### Calculated change in volume per atom and distance to the site's neighbours for point defects in crystals that contain arsenic

For 10 point defects in crystals that contain arsenic, the change in volume per atom and distance to the site's neighbours were calculated with GFN1-xTB using tblite. The results are collected in the following table.

```
crystal     crystal structure                                           defect  change in volume (%)  mean distance to neighbours (Å)
Al2Ga2AsP3               Amm2                                         12.5% Cd                  1.96                           2.6671
AlGa3As2P2               Pmm2                                         16.7% Cd                  2.78                           2.6754
Ga3AlAs4                P-4m2  16.7% Sn, +1% biaxial strain in the (001) plane                  1.73                           2.7143
AlGa2BAs4                P3m1                       Cd-doped, cell of 72 atoms                  0.64                           2.5544
In6As5P                  P3m1                       Se-doped, cell of 48 atoms                  0.75                           2.6830
Al3InAs3P                  Cm                       Mg-doped, cell of 32 atoms                 -0.36                           2.4903
Ga5SbAs4                   Cm                       Te-doped, cell of 30 atoms                  3.06                           2.7525
Al3Ga4As7                 R3m                       Sn-doped, cell of 42 atoms                  1.51                           2.6045
In5As2P3                 Imm2                                           10% Zn                 -0.99                           2.5143
Al7As5P2                  R3m                                         4.76% Ge                  1.08                           2.5262
```

Among the entries, Te-doped Ga5SbAs4 has the largest change in volume per atom, at 3.06 %, and In5As2P3 with 10% Zn has the smallest change in volume per atom, at -0.99 %. In general, the change in volume per atom is larger where the distance to the site's neighbours is larger. A counterexample is provided by Ga3AlAs4 with 16.7% Sn and AlGa3As2P2 with 16.7% Cd. The former has the larger distance to the site's neighbours, 2.7143 Å as opposed to 2.6754 Å, but the smaller change in volume per atom, 1.73 % as opposed to 2.78 %. The crystals AlGa3As2P2 with 16.7% Cd and Se-doped In6As5P have nearly the same distance to the site's neighbours (2.6754 Å and 2.6830 Å) but clearly different values of change in volume per atom (2.78 % and 0.75 %). The 3 crystals that contain indium have a mean change in volume per atom of -0.20 %, compared with 1.82 % for the remaining ones.